For 12 crystals of space group P3m1 that contain phosphorus, the basal-plane lattice thermal conductivity at 300 K and effective electron mass were calculated with r2SCAN using the unnamed code, and the results are collected in the following table.

\begin{tabular}{lrr}
\hline
crystal & basal-plane lattice thermal conductivity at 300 K (W/(m K)) & electron mass (mₑ) \\
\hline
Al6SbAs3P2 & 45 & 0.39 \\
Al6Sb2AsP3 & 39 & 0.36 \\
Al6SbP5 & 52 & 0.35 \\
Al3SbAsP & 41 & 0.34 \\
GaB2P3 & 84 & 0.33 \\
B3SbAsP & 193 & 0.32 \\
Al3Ga2InP6 & 45 & 0.31 \\
AlGa5As2P4 & 33 & 0.25 \\
AlGaIn4P6 & 36 & 0.14 \\
Ga6As5P & 36 & 0.14 \\
Al2In4As5P & 22 & 0.07 \\
Ga2In4As3P3 & 19 & 0.05 \\
\hline
\end{tabular}

In most cases, a crystal with a higher basal-plane lattice thermal conductivity at 300 K also has a larger effective electron mass. Against this trend, B3SbAsP has a higher basal-plane lattice thermal conductivity at 300 K than Al6Sb2AsP3 (193 W/(m K) and 39 W/(m K)), but an effective electron mass that is smaller, 0.32 mₑ as opposed to 0.36 mₑ. Another counterexample is provided by GaB2P3 and Al6SbAs3P2. With 84 W/(m K), GaB2P3 has a higher basal-plane lattice thermal conductivity at 300 K than Al6SbAs3P2, which has 45 W/(m K), but the effective electron mass of GaB2P3, 0.33 mₑ, is smaller than that of Al6SbAs3P2, 0.39 mₑ. Of all the entries, B3SbAsP reaches the highest basal-plane lattice thermal conductivity at 300 K and Ga2In4As3P3 the lowest basal-plane lattice thermal conductivity at 300 K, at 193 W/(m K) and 19 W/(m K) respectively. A mean basal-plane lattice thermal conductivity at 300 K of 39 W/(m K) is found for the 8 crystals that contain aluminium, compared with 83 W/(m K) for the others.